For 9 films with (110) faces, we calculated the maximum atomic spin moment and work function with PBE, using the unnamed code. The results are given below.

```
crystal,crystal structure,film,max. spin moment of an atom (μB),work function (eV)
TiTaO4(110),I4_1md,7.1 Å,0.1,4.382
ScTaFeCo(110),P4mm,6.5 Å,0.6,4.135
Mg2Ti2GaTlAg2(110),–,"10 Å, Ga at the surface",0.7,4.055
TiFeB2(110),Pmn2_1,8.0 Å,1.4,4.380
Hf3V3S4O8(110),–,"7 Å, S at the surface",1.5,5.972
Co(110),fcc,6.2 Å,1.9,4.516
Ti2MnCo(110),P4/mmm,6.3 Å,2.1,4.340
Fe4Co(110),I4/m,4.5 Å,2.9,4.058
FeCo(110),CsCl type,8.0 Å,2.9,4.863
```

Hf3V3S4O8(110) has the largest work function in the table, and Mg2Ti2GaTlAg2(110) has the smallest work function. In this table, the maximum atomic spin moment and the work function vary largely independently of each other.